Let's look at 9 crystals that contain aluminium. We use the unnamed code with r2SCAN+D3(BJ) to calculate their density, minimum direct gap and longitudinal speed of sound, and the table sums them up. The formula alone fixes the mean atomic mass, so that column needs no calculation.

```
crystal,structure,mean atomic mass (u),density (g/cm³),minimum direct gap (eV),longitudinal speed of sound (km/s)
Ba2TaAlO6,Fm-3m,57.9,7.6,4.151,6.550
Al4AsP3,Cm,34.5,2.7,2.052,7.533
Sc4AlGaN6,C2/m,30.0,4.8,1.923,9.494
Al2AsP,R3m,40.0,3.1,2.586,6.951
AlInCu2O4,P-3m1,41.6,5.9,1.859,6.234
Al3Ga2InN6,P31m,34.9,5.1,2.676,8.192
YSc2AlN4,I4/mmm,32.7,4.7,0.747,9.251
YScAlN3,P3m1,33.8,5.0,1.901,8.724
Al2O3,R-3,20.4,3.8,7.021,10.308
```

- If we scan the longitudinal speed of sound column, Al2O3 comes out on top and AlInCu2O4 ends up at the bottom.
- If we compare any two crystals, the one with the higher mean atomic mass most often has the lower longitudinal speed of sound.
- Compare Ba2TaAlO6 with AlInCu2O4. With 57.9 u against 41.6 u, Ba2TaAlO6 has the higher mean atomic mass, yet its longitudinal speed of sound of 6.550 km/s comes out higher than the 6.234 km/s we find for AlInCu2O4.
- Group the 3 crystals that contain scandium together, and their mean longitudinal speed of sound comes to 9.156 km/s. The rest come to 7.628 km/s.